## Calculated volume per atom and density of crystals of three elements

This table gathers calculated values of volume per atom and density for 12 crystals of three elements. The calculations used PET-OMAD-S and were run in UPET. Unlike the other columns, the mean atomic mass follows from the composition.

| crystal | structure | volume per atom (Å³) | mean atomic mass (u) | density (g/cm³) |
|---|---|---|---|---|
| Al4AsP3 | Cm | 21.032 | 34.5 | 2.72 |
| HfSi3O8 | C2 | 18.019 | 32.6 | 3.00 |
| AlB2N3 | P-4m2 | 7.254 | 15.1 | 3.46 |
| Si5Ge2Sn | R3m | 22.240 | 50.5 | 3.77 |
| Ba2CuTe3 | P-6 | 47.550 | 120.2 | 4.20 |
| ScAlN2 | R-3m | 9.729 | 25.0 | 4.26 |
| La3SeS2 | Immm | 25.496 | 93.3 | 6.08 |
| Y3InN4 | I4/mmm | 13.944 | 54.7 | 6.51 |
| WGe3O8 | Immm | 10.119 | 44.1 | 7.24 |
| SnPb4S5 | Immm | 25.302 | 110.8 | 7.27 |
| La3Pt3Bi4 | I-43d | 25.834 | 183.8 | 11.81 |
| Ag3Au3Sn2 | P-6m2 | 18.305 | 144.0 | 13.06 |

The volume per atom ranges from 7.254 Å³ for AlB2N3 to 47.550 Å³ for Ba2CuTe3. As a general tendency, the volume per atom is larger in crystals whose mean atomic mass is higher. Compare Y3InN4 and Al4AsP3: the mean atomic mass is higher for Y3InN4 (54.7 u against 34.5 u), while the volume per atom of Y3InN4 is smaller (13.944 Å³ against 21.032 Å³). On average, the volume per atom is 10.309 Å³ for the 3 crystals that contain nitrogen and 23.766 Å³ for the others.